Electron affinity, ionisation energy and band gap for sheets that contain sulfur

We calculated the electron affinity, ionisation energy and band gap of 6 sheets that contain sulfur. The method was optB88-vdW, and the program was Quantum ESPRESSO. The results are in the table. We did not relax the structures here. That had been done earlier with PBE+D3(BJ).

```
crystal                           form  electron affinity (eV)  ionisation energy (eV)  band gap (eV)
SnS2       parallel, S over a deeper S                    5.50                   6.933            1.4
HfS2                          2 layers                    5.39                   6.564            1.2
MoS2                      single layer                    4.41                   6.189            1.8
Sb2S3                     single layer                    5.27                   6.082            0.8
WMoSe2S2                  single layer                    4.00                   5.723            1.7
WS2       turned 180°, S over a hollow                    4.12                   5.545            1.4
```

Electron affinity and ionisation energy tended to rise together. A larger electron affinity usually came with a higher ionisation energy. Compare Sb2S3 with MoS2. The electron affinity of Sb2S3 was 5.27 eV, that of MoS2 was 4.41 eV. The ionisation energy came to 6.082 eV and 6.189 eV. So the ionisation energy of Sb2S3 was lower, against the tendency.